The table collects calculated electron affinity, band gap and ionisation energy for 6 films with (0001) faces. The method was PBE, and the program GPAW 26.7.0. All structures had first been relaxed with PBEsol, and the calculations were then done on them.

<table>
<tr><th>crystal</th><th>crystal structure</th><th>film</th><th>electron affinity (eV)</th><th>band gap (eV)</th><th>ionisation energy (eV)</th></tr>
<tr><td>GeO2(0001)</td><td>P3_221</td><td>5.7 Å</td><td>5.961</td><td>2.168</td><td>8.1</td></tr>
<tr><td>Ge(0001)</td><td>P6_3/mmc</td><td>13.1 Å, H-capped</td><td>3.902</td><td>0.312</td><td>4.2</td></tr>
<tr><td>Si(0001)</td><td>P6_3/mmc</td><td>6.3 Å, H-capped</td><td>3.351</td><td>1.319</td><td>4.7</td></tr>
<tr><td>AlGaO3(0001)</td><td>R-3</td><td>13.3 Å</td><td>2.772</td><td>3.802</td><td>6.6</td></tr>
<tr><td>Al2O3(0001)</td><td>R-3c</td><td>6.5 Å</td><td>1.873</td><td>5.089</td><td>7.0</td></tr>
<tr><td>C(0001)</td><td>P6_3/mmc</td><td>18.7 Å, H-capped</td><td>0.841</td><td>2.247</td><td>3.1</td></tr>
</table>

The band gap ranges from 0.312 eV for Ge(0001) to 5.089 eV for Al2O3(0001). There is a tendency for electron affinity and band gap to run in opposite directions: a larger electron affinity generally comes with a smaller band gap. The tendency has exceptions. One is GeO2(0001), which has a larger electron affinity than Ge(0001) (5.961 eV against 3.902 eV) but a band gap of 2.168 eV, larger than the 0.312 eV of Ge(0001). Dividing the table into the 3 crystals that contain oxygen and those that do not gives mean band gap values of 3.686 eV and 1.293 eV respectively.